This table gives the maximum zone-centre phonon frequency without LO shift, formation energy and band gap of 11 crystals of space group P-43m. All values were calculated with PBEsol using VASP.

```
crystal	max. phonon at Γ, no LO shift (cm⁻¹)	formation energy (eV/atom)	band gap (eV)
Cu4HN	1373.42	0.33	0.000
Zr3GeO8	725.76	-3.14	4.032
Zr3HfO8	720.48	-3.56	4.091
TiInF4	554.42	-2.52	0.000
Ga3SbN4	550.42	-0.08	0.000
LiPF4	536.65	-2.08	3.281
Sn5C3	475.11	0.95	0.000
Zr3HfS8	381.29	-1.41	0.856
Na3CaLaSe4	255.38	-1.27	2.455
Zr3HfSe8	228.98	-1.10	0.427
Cs4BrN	223.68	-0.19	0.000
```

In this set, the formation energy is highest for Sn5C3 and lowest for Zr3HfO8. Looking at the formation energies and band gaps together, a higher formation energy is mostly accompanied by a smaller band gap.

For Na3CaLaSe4 and TiInF4, the trend is reversed: Na3CaLaSe4 has the higher formation energy of the two (−1.27 eV/atom and −2.52 eV/atom), but the band gap of Na3CaLaSe4 (2.455 eV) is larger than that of TiInF4 (0.000 eV). Separating the 3 crystals that contain nitrogen from the rest gives mean formation energies of 0.02 eV/atom and −1.77 eV/atom, respectively. With PBEsol, calculated band gaps usually come out smaller than experiment.